### Table of mean nearest-neighbour distance and surface energy for a set of films that contain hafnium

Calculations with PET-OMAD-S in UPET have now been completed for 10 films that contain hafnium, and the table presents the resulting mean nearest-neighbour distance and surface energy.

\begin{tabular}{lrrrr}
\hline
crystal & crystal structure & film & mean nearest-neighbour distance (Å) & surface energy (J/m²) \\
\hline
HfRu(110) & CsCl type & 11.3 Å & 2.7222 & 2.340 \\
LiHfGa(11-20) & P-6m2 & 4.4 Å & 2.6862 & 1.206 \\
HfGaRh(10-10) & P-62m & 6.3 Å & 2.5908 & 2.018 \\
ZrHfSi2(100) & Pmn2\_1 & 5.6 Å & 2.5375 & 1.973 \\
HfPtSi(110) & half-Heusler & 8.6 Å & 2.5224 & 2.153 \\
HfTa2C3(010) & Immm & 9.0 Å & 2.1705 & 1.729 \\
Zr2Hf2CN3(11-20) & R3m & 8.1 Å & 2.1631 & 3.009 \\
HfTa2Nb2C5(010) & Cm & 8.9 Å & 2.1543 & 1.612 \\
HfNbCN(11-20) & R3m & 6.3 Å & 2.1021 & 3.083 \\
HfTi3N2(010) & Amm2 & 6.9 Å & 2.0583 & 2.097 \\
\hline
\end{tabular}

The values of mean nearest-neighbour distance are bounded by those of HfRu(110) and HfTi3N2(010), at 2.7222 Å and 2.0583 Å respectively. Within this set of crystals, the surface energy gives no reliable indication of the mean nearest-neighbour distance.